The density, Fermi velocity, density of states near the Fermi level and volume per atom of crystals of space group P4/mmm, as calculated

Listed below are 18 crystals of space group P4/mmm with their density, Fermi velocity, density of states near the Fermi level and volume per atom. All values were calculated with MS2 in GPAW.

```json
[
  {"crystal": "NbSF2", "density (g/cm³)": 3.48, "mean Fermi velocity (×10⁵ m/s)": 4.89, "DOS within 0.2 eV of the Fermi level (states/eV per atom)": 0.47, "volume per atom (Å³)": 19.4},
  {"crystal": "PdPt", "density (g/cm³)": 17.00, "mean Fermi velocity (×10⁵ m/s)": 3.55, "DOS within 0.2 eV of the Fermi level (states/eV per atom)": 1.66, "volume per atom (Å³)": 14.7},
  {"crystal": "Al2Rh", "density (g/cm³)": 5.18, "mean Fermi velocity (×10⁵ m/s)": 7.40, "DOS within 0.2 eV of the Fermi level (states/eV per atom)": 0.41, "volume per atom (Å³)": 16.8},
  {"crystal": "HfIr", "density (g/cm³)": 18.22, "mean Fermi velocity (×10⁵ m/s)": 5.33, "DOS within 0.2 eV of the Fermi level (states/eV per atom)": 0.72, "volume per atom (Å³)": 16.9},
  {"crystal": "ZnNiCu2", "density (g/cm³)": 9.18, "mean Fermi velocity (×10⁵ m/s)": 6.47, "DOS within 0.2 eV of the Fermi level (states/eV per atom)": 0.27, "volume per atom (Å³)": 11.4},
  {"crystal": "VIr", "density (g/cm³)": 14.91, "mean Fermi velocity (×10⁵ m/s)": 4.58, "DOS within 0.2 eV of the Fermi level (states/eV per atom)": 1.04, "volume per atom (Å³)": 13.5},
  {"crystal": "TaCu2Ru", "density (g/cm³)": 12.69, "mean Fermi velocity (×10⁵ m/s)": 3.82, "DOS within 0.2 eV of the Fermi level (states/eV per atom)": 0.56, "volume per atom (Å³)": 13.4},
  {"crystal": "FePt", "density (g/cm³)": 15.33, "mean Fermi velocity (×10⁵ m/s)": 5.57, "DOS within 0.2 eV of the Fermi level (states/eV per atom)": 0.60, "volume per atom (Å³)": 13.6},
  {"crystal": "TaIr", "density (g/cm³)": 19.92, "mean Fermi velocity (×10⁵ m/s)": 6.53, "DOS within 0.2 eV of the Fermi level (states/eV per atom)": 0.72, "volume per atom (Å³)": 15.6},
  {"crystal": "PtRh", "density (g/cm³)": 17.29, "mean Fermi velocity (×10⁵ m/s)": 4.04, "DOS within 0.2 eV of the Fermi level (states/eV per atom)": 1.59, "volume per atom (Å³)": 14.3},
  {"crystal": "Al2Ir", "density (g/cm³)": 8.06, "mean Fermi velocity (×10⁵ m/s)": 8.39, "DOS within 0.2 eV of the Fermi level (states/eV per atom)": 0.33, "volume per atom (Å³)": 16.9},
  {"crystal": "TiCo2Ir", "density (g/cm³)": 12.21, "mean Fermi velocity (×10⁵ m/s)": 3.44, "DOS within 0.2 eV of the Fermi level (states/eV per atom)": 0.77, "volume per atom (Å³)": 12.2},
  {"crystal": "CrIr", "density (g/cm³)": 15.92, "mean Fermi velocity (×10⁵ m/s)": 4.82, "DOS within 0.2 eV of the Fermi level (states/eV per atom)": 0.77, "volume per atom (Å³)": 12.7},
  {"crystal": "Al2Ru", "density (g/cm³)": 5.15, "mean Fermi velocity (×10⁵ m/s)": 8.41, "DOS within 0.2 eV of the Fermi level (states/eV per atom)": 0.35, "volume per atom (Å³)": 16.7},
  {"crystal": "TaAu", "density (g/cm³)": 18.45, "mean Fermi velocity (×10⁵ m/s)": 6.30, "DOS within 0.2 eV of the Fermi level (states/eV per atom)": 0.67, "volume per atom (Å³)": 17.0},
  {"crystal": "Mn2TeSe", "density (g/cm³)": 6.00, "mean Fermi velocity (×10⁵ m/s)": 5.33, "DOS within 0.2 eV of the Fermi level (states/eV per atom)": 0.30, "volume per atom (Å³)": 21.9},
  {"crystal": "TaRh", "density (g/cm³)": 15.25, "mean Fermi velocity (×10⁵ m/s)": 6.30, "DOS within 0.2 eV of the Fermi level (states/eV per atom)": 0.75, "volume per atom (Å³)": 15.4},
  {"crystal": "Al2Pt", "density (g/cm³)": 7.90, "mean Fermi velocity (×10⁵ m/s)": 7.99, "DOS within 0.2 eV of the Fermi level (states/eV per atom)": 0.43, "volume per atom (Å³)": 17.5}
]
```

The density ranges from 3.48 g/cm³ for NbSF2 to 19.92 g/cm³ for TaIr. The density of states near the Fermi level and the density broadly rise together: the crystals with a higher density of states near the Fermi level mostly have a higher density. An exception is seen with NbSF2 and ZnNiCu2: NbSF2 has the higher density of states near the Fermi level (0.47 states/eV per atom against 0.27 states/eV per atom), yet its density (3.48 g/cm³) is lower than that of ZnNiCu2 (9.18 g/cm³).